Each row of the table is one of 14 crystals that contain tellurium. The columns give the density and bulk modulus from r2SCAN+D3(BJ) calculations. VASP 6.6.1 was used for all of them.

<table>
<tr><th>crystal</th><th>density (g/cm³)</th><th>bulk modulus (GPa)</th></tr>
<tr><td>PdTeSe (P3m1)</td><td>7.930</td><td>67.7</td></tr>
<tr><td>Ga2TeSe (P6_3mc)</td><td>5.242</td><td>29.3</td></tr>
<tr><td>CuTe (Pmmn)</td><td>7.083</td><td>32.6</td></tr>
<tr><td>CuTe (NiAs type)</td><td>7.920</td><td>85.8</td></tr>
<tr><td>MoTeS (P6_3mc)</td><td>6.692</td><td>53.9</td></tr>
<tr><td>PdTe2 (CdI2 type)</td><td>8.227</td><td>63.6</td></tr>
<tr><td>SnTe2 (R-3m)</td><td>6.497</td><td>31.1</td></tr>
<tr><td>Sb2Te2Se3 (C2/m)</td><td>5.335</td><td>13.5</td></tr>
<tr><td>Mg4Te3Se (Pmm2)</td><td>3.730</td><td>41.9</td></tr>
<tr><td>Bi2Te2O (C2/m)</td><td>8.273</td><td>34.8</td></tr>
<tr><td>SiBiTe3 (P-31m)</td><td>6.116</td><td>22.5</td></tr>
<tr><td>NbTe2 (P6_3/mmc)</td><td>7.105</td><td>38.1</td></tr>
<tr><td>Si4TeS7 (P1)</td><td>2.463</td><td>14.9</td></tr>
<tr><td>BiSbTe3 (R3m)</td><td>7.008</td><td>30.7</td></tr>
</table>

Crystals with a higher bulk modulus mostly have a higher density as well. This is a tendency, not a strict rule. Mg4Te3Se and BiSbTe3 do not fit the tendency. Mg4Te3Se has a higher bulk modulus (41.9 GPa, against 30.7 GPa for BiSbTe3). Its density is lower all the same (3.730 g/cm³, against 7.008 g/cm³). Of all crystals in the table, CuTe (NiAs type) has the highest bulk modulus, at 85.8 GPa. The lowest bulk modulus belongs to Sb2Te2Se3, at 13.5 GPa.